**Computed maximum atomic spin moments for a set of crystals of space group P4/mmm**

Calculations with PBE in CP2K give the maximum atomic spin moments of the 17 crystals of space group P4/mmm listed below. The crystal structures had been relaxed with PBEsol before these calculations. No calculation enters the mean atomic mass, which is fixed by the formula of each crystal.

| crystal | mean atomic mass (u) | max. spin moment of an atom (μB) |
|---|---|---|
| LaFe2BiO6 | 56 | 2.7 |
| Ba2FeSnO6 | 55 | 3.1 |
| La3TiAl2O9 | 44 | 0.6 |
| MnAlNi2 | 50 | 3.6 |
| La2TiNiO6 | 48 | 0.8 |
| TiInCo2N | 59 | 1.1 |
| NbZn2Ni9 | 63 | 0.4 |
| MnFe3 | 56 | 2.4 |
| LiMg6MnO8 | 21 | 3.9 |
| RuSnPb2O6 | 73 | 0.9 |
| Sr2TiRuO6 | 42 | 0.0 |
| Co2SiGe | 55 | 0.5 |
| MnZnTe2 | 94 | 4.3 |
| La2HfNiO6 | 61 | 0.6 |
| TiVFe2 | 53 | 0.8 |
| CrW2O9 | 47 | 0.0 |
| La2ZrNiO6 | 52 | 0.9 |

In this table, the maximum atomic spin moment and the mean atomic mass show no clear relation. In the series La2TiNiO6 0.8 μB, La2ZrNiO6 0.9 μB, La2HfNiO6 0.6 μB, only one element changes, moving down its group, yet the maximum atomic spin moment goes up at some steps and down at others. A mean maximum atomic spin moment of 3.5 μB holds for the 4 crystals that contain manganese, against 1.0 μB for the rest.